VASP calculations with PBEsol give the transverse speed of sound and lattice parameter c listed here for 17 crystals of space group I4_1/a.

| crystal | transverse speed of sound (km/s) | c (Å) |
|---|---|---|
| HfSiO4 | 3.9 | 10.3647 |
| TlTcO4 | 1.2 | 12.7740 |
| BiVO4 | 2.6 | 11.5694 |
| Li4AsH | 2.4 | 12.4950 |
| AgIO4 | 1.4 | 11.6402 |
| SrMoS4 | 1.7 | 15.5242 |
| CaMoO4 | 2.9 | 11.3062 |
| CaWO4 | 2.2 | 11.2531 |
| GeSnO4 | 2.9 | 10.7124 |
| SrWO4 | 2.2 | 11.8425 |
| CaMoS4 | 2.0 | 14.8628 |
| WPbO4 | 1.7 | 11.9082 |
| BaMoO4 | 2.2 | 12.6088 |
| SrMoO4 | 2.7 | 11.9054 |
| CaTeO4 | 2.5 | 11.2945 |
| ZrHfO4 | 3.0 | 10.3072 |
| InAsO4 | 2.8 | 11.1289 |

The lattice parameter c and the transverse speed of sound tend to move in opposite directions: a larger lattice parameter c mostly comes with a lower transverse speed of sound. The trend fails for BaMoO4 against AgIO4. Lattice parameter c: 12.6088 Å and 11.6402 Å. Transverse speed of sound: 2.2 km/s and 1.4 km/s. So BaMoO4 has the larger lattice parameter c, yet its transverse speed of sound is higher. A further exception: SrMoO4 has a larger lattice parameter c than CaWO4, 11.9054 Å against 11.2531 Å, but its transverse speed of sound is higher, 2.7 km/s against 2.2 km/s. CaMoO4 2.9 km/s, SrMoO4 2.7 km/s, BaMoO4 2.2 km/s: only one element changes, down the group, and the transverse speed of sound drops with each step. HfSiO4 has the highest transverse speed of sound in the table, 3.9 km/s, and TlTcO4 the lowest, 1.2 km/s.